## Calculated band gap and effective electron mass of crystals of three elements

We calculated the band gap and effective electron mass for 8 crystals of three elements with PBE+D3(BJ) in VASP 6.6.1. The results are given in the table. We took the crystal structures as previously relaxed with LDA. Unlike the other columns, the mean atomic mass was not calculated but taken from the chemical formula.

```
crystal   structure  mean atomic mass (u)  band gap (eV)  electron mass (mₑ)
Cs5SeCl3      P-62m                  94.4           0.95                 0.5
Rb5SeCl3      P-62m                  68.1           0.74                 0.5
GaAlAs2       P-4m2                  61.6           1.17                 0.2
Zn3SnO4        C2/m                  47.4           0.74                 0.5
Ge2N2O       Cmc2_1                  37.9           2.92                 0.3
CaZnO2        P-4m2                  34.4           1.85                 0.3
Si3GeO8          C2                  23.7           5.01                 0.6
Si2N2O       Cmc2_1                  20.0           5.15                 0.5
```

The 5 crystals that contain oxygen had a mean band gap of 3.13 eV, against 0.95 eV for the rest. As a rule, though not without exceptions, the crystals with the higher mean atomic mass were those with the smaller band gap. One exception was Cs5SeCl3. Its mean atomic mass of 94.4 u was higher than the 47.4 u of Zn3SnO4, but its band gap of 0.95 eV was larger than the 0.74 eV of Zn3SnO4.